# Calculated mean nearest-neighbour distance and shear modulus of crystals of space group P3m1

The following table brings together 9 crystals of space group P3m1, with mean nearest-neighbour distance and shear modulus for each, as calculated with PBE+D3(BJ) in the program GPAW.

```
crystal      mean nearest-neighbour distance (Å)  shear modulus (GPa)
GaIn3Te2Se2                                2.692                   15
GaIn3Te4                                   2.752                   15
GaIn3TeSe3                                 2.652                   15
In2SeS                                     2.592                   16
Ga4Te3Se                                   2.540                   17
Al2SeS                                     2.385                   20
Ga2SeS                                     2.418                   20
TiSeS                                      2.451                   32
Mo4Te3Se4S                                 2.557                   41
```

The mean nearest-neighbour distance and the shear modulus tend to pull in opposite directions: where the mean nearest-neighbour distance is larger, the shear modulus is usually lower. The trend does not always hold. Mo4Te3Se4S has a larger mean nearest-neighbour distance than Al2SeS (2.557 Å against 2.385 Å), yet its shear modulus is higher: 41 GPa compared with 20 GPa. The 5 crystals in the table that contain gallium have a mean shear modulus of 16 GPa, compared with 27 GPa for the rest.